Below you'll find maximum shift of a host atom and defect formation energy for 13 boron interstitials. These are calculated values (SevenNet-0, run in SevenNet).

<table>
<tr><th>crystal</th><th>crystal structure</th><th>defect</th><th>max. shift of a host atom (Å)</th><th>defect formation energy (eV)</th></tr>
<tr><td>NiRu</td><td>R-3m</td><td>B interstitial, cell of 33 atoms</td><td>0.300</td><td>−0.47</td></tr>
<tr><td>B4P3N</td><td>Pmm2</td><td>B interstitial, cell of 33 atoms</td><td>1.381</td><td>−0.07</td></tr>
<tr><td>FePt</td><td>P4/mmm</td><td>B interstitial, +1.6% biaxial strain in the (001) plane, cell of 33 atoms</td><td>0.133</td><td>0.00</td></tr>
<tr><td>Fe2Co21B6</td><td>Fm-3m</td><td>B interstitial, cell of 30 atoms</td><td>0.049</td><td>0.42</td></tr>
<tr><td>Pt2Sn3</td><td>P6_3/mmc</td><td>B interstitial, cell of 31 atoms</td><td>0.640</td><td>0.97</td></tr>
<tr><td>YNi2B2C</td><td>I4/mmm</td><td>B interstitial, cell of 31 atoms</td><td>0.230</td><td>1.14</td></tr>
<tr><td>CaB6</td><td>Pm-3m</td><td>B interstitial, cell of 57 atoms</td><td>0.793</td><td>1.59</td></tr>
<tr><td>Ga3BAs4</td><td>P-43m</td><td>B interstitial, cell of 33 atoms</td><td>0.758</td><td>1.72</td></tr>
<tr><td>InN</td><td>rock salt</td><td>B interstitial, cell of 33 atoms</td><td>0.944</td><td>1.91</td></tr>
<tr><td>MoN</td><td>P6_3mc</td><td>B interstitial, cell of 33 atoms</td><td>0.117</td><td>2.17</td></tr>
<tr><td>ZrTi2N3</td><td>P-3m1</td><td>B interstitial, cell of 25 atoms</td><td>0.413</td><td>2.94</td></tr>
<tr><td>ZrTi3N4</td><td>Cmmm</td><td>B interstitial, cell of 33 atoms</td><td>1.162</td><td>3.09</td></tr>
<tr><td>TaB</td><td>Cmcm</td><td>B interstitial, cell of 29 atoms</td><td>0.572</td><td>3.14</td></tr>
</table>

Of all the crystals listed, the B interstitial in B4P3N has the largest maximum shift of a host atom and the B interstitial in Fe2Co21B6 the smallest maximum shift of a host atom: 1.381 Å and 0.049 Å, respectively. Comparing the maximum shift of a host atom with the defect formation energy across the table, there is no clear pattern.

The defects are neutral, and their energies refer to atoms exchanged with the pure elements.